Calculated values of the change in volume per atom, distance to the site's neighbours and maximum gap near the Fermi level are reported for 11 point defects in crystals that contain sulfur. The unnamed code was used throughout, with PBEsol as the method.

| crystal | crystal structure | defect | change in volume (%) | mean distance to neighbours (Å) | max. gap near the Fermi level (eV) |
|---|---|---|---|---|---|
| Y2CdS4 | spinel | Tl-doped, cell of 28 atoms | 1.483 | 2.662 | 0.22 |
| Cu6Hg3As4S12 | R3 | O-doped, cell of 25 atoms | -0.686 | 2.348 | 0.28 |
| Cu2ZnSnS4 | I-4 | Ru-doped, cell of 32 atoms | -2.424 | 2.245 | 0.30 |
| ScTlS2 | P6_3/mmc | Hg-doped, +1% biaxial strain in the (0001) plane, cell of 32 atoms | -0.573 | 2.695 | 0.47 |
| InAg2BiS4 | Pmn2_1 | 12.5% Cl | 0.523 | 2.798 | 0.74 |
| AlAgS2 | P3m1 | 11.1% Ge | 0.817 | 2.507 | 0.76 |
| SrCu2SiS4 | I-42m | Sb-doped, cell of 32 atoms | 3.560 | 2.489 | 0.90 |
| CdAg2SiS4 | Pmn2_1 | Ge-doped, cell of 32 atoms | 0.859 | 2.236 | 0.92 |
| CaCu2S2 | P-3m1 | As-doped, cell of 45 atoms | 0.787 | 2.372 | 1.06 |
| RbLaS2 | R-3m | As-doped, cell of 28 atoms | 1.068 | 3.012 | 1.69 |
| Mg2ZnSe2S | Cmc2_1 | As-doped, cell of 48 atoms | 0.117 | 2.564 | 1.72 |

The largest distance to the site's neighbours in the table is found for As-doped RbLaS2 (3.012 Å), and the smallest for Ge-doped CdAg2SiS4 (2.236 Å). The change in volume per atom does not vary in any systematic way with the distance to the site's neighbours for these crystals. A similar distance to the site's neighbours does not imply a similar change in volume per atom, as shown by AlAgS2 with 11.1% Ge (2.507 Å, 0.817 %) and Sb-doped SrCu2SiS4 (2.489 Å, 3.560 %). The 4 crystals that contain copper have a mean distance to the site's neighbours of 2.364 Å, compared with 2.639 Å for the others.